# Calculated lattice parameter c, density and volume per atom for crystals of space group P3 that contain oxygen

Below are lattice parameter c, density and volume per atom for 10 crystals of space group P3 that contain oxygen. The values come from PET-OMAD-S calculations run in UPET 0.3.1.

| crystal | c (Å) | density (g/cm³) | volume per atom (Å³) |
|---|---|---|---|
| ZrSi3O8 | 9.139 | 2.3 | 18.59 |
| TiSi2GeO8 | 9.059 | 2.4 | 17.92 |
| Si3SnO8 | 9.032 | 2.6 | 17.58 |
| BaNa2MgPNO8 | 7.169 | 3.8 | 11.80 |
| HfSi2GeO8 | 9.259 | 3.2 | 18.75 |
| Si2GeSnO8 | 9.174 | 2.9 | 17.88 |
| Si3GeO8 | 8.760 | 2.4 | 16.31 |
| WSi2GeO8 | 9.314 | 3.3 | 18.52 |
| Si2GeCO8 | 8.401 | 2.7 | 13.71 |
| ZrSi2GeO8 | 9.290 | 2.6 | 18.79 |

The volume per atom ranges from 11.80 Å³ for BaNa2MgPNO8 to 18.79 Å³ for ZrSi2GeO8. Mostly, the lattice parameter c is larger in crystals whose volume per atom is larger. HfSi2GeO8 and WSi2GeO8 go against this. HfSi2GeO8 has the larger volume per atom (18.75 Å³ against 18.52 Å³), yet its lattice parameter c is smaller: 9.259 Å against 9.314 Å. Down the group the volume per atom shows no consistent rise or fall: TiSi2GeO8 17.92 Å³, ZrSi2GeO8 18.79 Å³, HfSi2GeO8 18.75 Å³.